Values of formation energy and band gap for 16 crystals that contain selenium are given below. They were computed with VASP using r2SCAN.

```
crystal	structure	formation energy (eV/atom)	band gap (eV)
HgSn3Se4	R-3m	-0.332	0.00
Zn3HgSe4	P3m1	-0.666	0.68
AgSe3	Im-3m	0.061	0.00
Mg2Hg2SeS3	R3m	-0.882	0.99
PdTeSe	P3m1	-0.332	0.00
In2SeS	P4/mmm	-0.532	0.00
Cd4Pb2Se3S3	P3m1	-0.639	1.60
TiMoSeS	P3m1	-0.788	0.00
InAuSe2	P-4m2	-0.370	0.00
Pd4Se	P-42_1c	-0.175	0.00
Cu2Se	Cmcm	-0.090	0.00
LiSe	P6_3/mmc	-1.033	0.47
AlAgSe2	R3m	-0.561	0.00
Sn2Sb2Se5	Cm	-0.302	0.00
Sn6SeS5	P2/m	-0.395	0.00
InSe	I4/mmm	-0.601	0.00
```

Among the crystals listed, formation energy is highest for AgSe3 and lowest for LiSe, with 0.061 eV/atom and −1.033 eV/atom respectively. A larger band gap mostly goes with a lower formation energy. Cd4Pb2Se3S3 departs from the tendency relative to LiSe: band gap 1.60 eV against 0.47 eV, formation energy −0.639 eV/atom against −1.033 eV/atom. Its formation energy is thus higher although its band gap is larger.